Computed work function and density of states near the Fermi level for a set of films that contain titanium

The table lists the work function and density of states near the Fermi level of 14 films that contain titanium. All values were calculated with PBEsol in GPAW. The atomic positions and cell shapes had been optimised with r2SCAN in advance.

| crystal | crystal structure | film | work function (eV) | DOS within 0.2 eV of the Fermi level (states/eV per atom) |
|---|---|---|---|---|
| ZrTi2(11-20) | P-6m2 | 7.0 Å | 4.2 | 1.927 |
| Ti2Mo3(100) | C2/m | 6.3 Å | 3.4 | 1.299 |
| Ti6NO2(11-20) | P-31m | 10.2 Å | 3.4 | 1.095 |
| Ti2NbWO8(001) | Immm | 6.8 Å | 4.7 | 0.923 |
| Ti3MoN2(010) | Imm2 | 6.2 Å | 3.5 | 0.905 |
| TiAu4(101) | I4/m | 6.7 Å | 4.9 | 0.714 |
| TiTaSi4(110) | F222 | 6.2 Å | 4.2 | 0.633 |
| TiMoC2(10-10) | R-3m | 3.5 Å | 4.0 | 0.632 |
| ZrTi2N3(10-10) | P-3m1 | 10.6 Å | 4.0 | 0.488 |
| TiNbGe4(110) | F222 | 4.3 Å | 4.5 | 0.440 |
| HfTiSiGe(010) | P2_1/m | 5.5 Å | 4.0 | 0.426 |
| Ti2Ta3C5(110) | – | 8 Å, Ti at the surface | 3.7 | 0.354 |
| TiTa2C3(001) | Immm | 14.0 Å | 4.1 | 0.325 |
| Hf2TiC3(001) | I4/mmm | 13.5 Å | 4.1 | 0.159 |

The table shows no clear relation between the work function and the density of states near the Fermi level. The 4 crystals that contain carbon have a mean density of states near the Fermi level of 0.367 states/eV per atom. The remaining crystals average 0.885 states/eV per atom. Of the crystals listed, ZrTi2(11-20) has the highest density of states near the Fermi level, at 1.927 states/eV per atom. The lowest density of states near the Fermi level belongs to Hf2TiC3(001), at 0.159 states/eV per atom.